Crystals of space group P-4m2 that contain tin: band gaps

The table holds calculated band gaps. It covers 6 crystals of space group P-4m2 that contain tin. The method is PBEsol, and the program is GPAW 26.7.0. The input structures had been relaxed with r2SCAN. Unlike the other columns, the mean atomic mass needs no calculation. It is fixed by the formula.

| crystal | band gap (eV) | mean atomic mass (u) |
|---|---|---|
| Ge3Sn | 0.000 | 84.1 |
| Mg2Cu2SnSb | 0.000 | 69.4 |
| Si7Sn | 0.251 | 39.4 |
| SnPb3 | 0.000 | 185.1 |
| HfSnO4 | 1.849 | 60.2 |
| SnC3 | 0.323 | 38.7 |

The band gaps mostly run against the mean atomic masses. A crystal with a higher mean atomic mass usually has a smaller band gap. HfSnO4 and Si7Sn run against this tendency. The mean atomic mass of HfSnO4 is higher, at 60.2 u against 39.4 u. Yet its band gap is larger, at 1.849 eV against 0.251 eV.